A survey of crystals that contain tin by calculated bulk modulus and mean nearest-neighbour distance

Calculations with PBE in the unnamed code supply the bulk modulus and mean nearest-neighbour distance of the 10 crystals that contain tin gathered in the following table.

| crystal | structure | bulk modulus (GPa) | mean nearest-neighbour distance (Å) |
|---|---|---|---|
| Si4Ge3Sn | Pm-3m | 77 | 2.6808 |
| Li3Ag3Sn2 | Pmm2 | 52 | 2.8822 |
| GeSn2N4 | I-42d | 85 | 1.9310 |
| SiGe2Sn | Cm | 57 | 2.4835 |
| Sr2SnSbP2 | P4mm | 43 | 2.6765 |
| Si3SnO8 | P2/m | 243 | 1.8287 |
| Si2SnC5 | P3m1 | 177 | 1.7502 |
| SiSnC2 | R3m | 158 | 1.9616 |
| Si4SnC5 | P3m1 | 188 | 1.9090 |
| Ni3SnPbS2 | R-3m | 61 | 2.3662 |

Between Si2SnC5 and Li3Ag3Sn2 lies the full spread in mean nearest-neighbour distance, from 1.7502 Å to 2.8822 Å. A higher bulk modulus is, for the most part, accompanied by a smaller mean nearest-neighbour distance. Against this tendency, Si4Ge3Sn has a higher bulk modulus than SiGe2Sn (77 GPa against 57 GPa) but a larger mean nearest-neighbour distance (2.6808 Å against 2.4835 Å).